We calculated the shear modulus, bulk modulus, volume per atom and Poisson's ratio of 11 crystals that contain manganese. The method was MACE-MPA-0, and the program was MACE.

| crystal | structure | shear modulus (GPa) | bulk modulus (GPa) | volume per atom (Å³) | Poisson's ratio |
|---|---|---|---|---|---|
| MnCuHg2 | P4/mmm | 20.53 | 83 | 17.66 | 0.39 |
| MnCoPd | P3m1 | 49.72 | 126 | 13.54 | 0.33 |
| MnFe2Pd3 | Pmmm | 67.32 | 156 | 14.38 | 0.31 |
| MnCoTeSe | P3m1 | 27.61 | 63 | 18.65 | 0.31 |
| MnFeNiPt | Cmmm | 71.92 | 156 | 13.10 | 0.30 |
| Mn2SiB | Pmn2_1 | 85.55 | 177 | 10.12 | 0.29 |
| MnCoRuSi | F-43m | 103.48 | 211 | 12.20 | 0.29 |
| GdMn | CsCl type | 25.25 | 50 | 22.13 | 0.28 |
| MnFe3Co2 | P-3m1 | 85.85 | 167 | 11.50 | 0.28 |
| MnFeCoNi2 | Pc | 85.62 | 155 | 11.39 | 0.27 |
| NaMnP | P4/nmm | 29.29 | 38 | 17.09 | 0.19 |

The volume per atom of GdMn is the largest in this set, at 22.13 Å³. At the other end, Mn2SiB has a volume per atom of 10.12 Å³. Crystals with a higher shear modulus tend to have a smaller volume per atom. The trend is not strict. MnCoRuSi and Mn2SiB run against this trend. MnCoRuSi has the higher shear modulus (103.48 GPa against 85.55 GPa). Yet its volume per atom is larger, at 12.20 Å³ against 10.12 Å³.